Below are 7 crystals of three elements. Their volume per atom and minimum direct gap come from r2SCAN calculations run in the unnamed code. Unlike the other columns, the mean atomic mass comes from the formula, not from the calculations.

```json
[
  {"crystal": "ZnCu2O4 (I4_1/a)", "volume per atom (Å³)": 10.19, "mean atomic mass (u)": 36.64, "minimum direct gap (eV)": 0.613},
  {"crystal": "WTeO6 (P4/mmm)", "volume per atom (Å³)": 13.46, "mean atomic mass (u)": 50.93, "minimum direct gap (eV)": 1.368},
  {"crystal": "AlIn2N3 (P6_3mc)", "volume per atom (Å³)": 13.83, "mean atomic mass (u)": 49.77, "minimum direct gap (eV)": 0.846},
  {"crystal": "NbBiO4 (Cmc2_1)", "volume per atom (Å³)": 13.91, "mean atomic mass (u)": 60.98, "minimum direct gap (eV)": 3.151},
  {"crystal": "Hf3Pb3N8 (Imm2)", "volume per atom (Å³)": 14.36, "mean atomic mass (u)": 90.65, "minimum direct gap (eV)": 0.246},
  {"crystal": "Hg3S2Cl2 (I2_13)", "volume per atom (Å³)": 26.48, "mean atomic mass (u)": 105.26, "minimum direct gap (eV)": 2.450},
  {"crystal": "Al3Sb2As (P3m1)", "volume per atom (Å³)": 27.23, "mean atomic mass (u)": 66.56, "minimum direct gap (eV)": 0.710}
]
```

The minimum direct gaps do not follow the mean atomic masses in any clear way in these data.